Calculations with r2SCAN, run in the unnamed code, supply the distance to the site's neighbours, substitution energy and density of states near the Fermi level of the 12 bismuth-doped crystals in the table.

| crystal | crystal structure | defect | mean distance to neighbours (Å) | substitution energy (eV) | DOS within 0.4 eV of the Fermi level (states/eV per atom) |
|---|---|---|---|---|---|
| TaNbN2 | P-6m2 | Bi-doped, cell of 36 atoms | 2.42 | 6.7 | 0.173 |
| PtSi | Pnma | Bi-doped, cell of 32 atoms | 2.95 | 5.4 | 0.303 |
| NbW2S6 | – | Bi-doped, sheet, cell of 45 atoms | 2.96 | 2.6 | 0.301 |
| ThRh2Si2 | I4/mmm | Bi-doped, cell of 25 atoms | 2.70 | 2.5 | 0.543 |
| Al | fcc | Bi-doped, cell of 36 atoms | 2.98 | 2.0 | 0.368 |
| Mo3Sn | Pm-3n | Bi-doped, cell of 32 atoms | 2.88 | 1.8 | 0.564 |
| PdPtGe | Pm | Bi-doped, cell of 27 atoms | 2.80 | 1.3 | 0.207 |
| TiPtTe2Se2 | – | Bi-doped, sheet, cell of 24 atoms | 3.00 | 1.3 | 0.324 |
| Si2GeSn | P-6m2 | Bi-doped, cell of 32 atoms | 2.69 | 1.0 | 0.147 |
| NiCu2SnSe4 | I-4 | Bi-doped, cell of 32 atoms | 2.75 | 0.7 | 0.638 |
| Zn3Ag3Sn2 | Pmm2 | Bi-doped, cell of 32 atoms | 3.16 | 0.1 | 0.277 |
| Na3Sn | I4/mmm | Bi-doped, cell of 32 atoms | 3.39 | -0.9 | 0.431 |

Across the table, the density of states near the Fermi level and the distance to the site's neighbours appear unrelated. The density of states near the Fermi level ranges from 0.147 states/eV per atom for Bi-doped Si2GeSn to 0.638 states/eV per atom for Bi-doped NiCu2SnSe4. All defects here are neutral. Their energies assume that atoms are exchanged with the pure elements.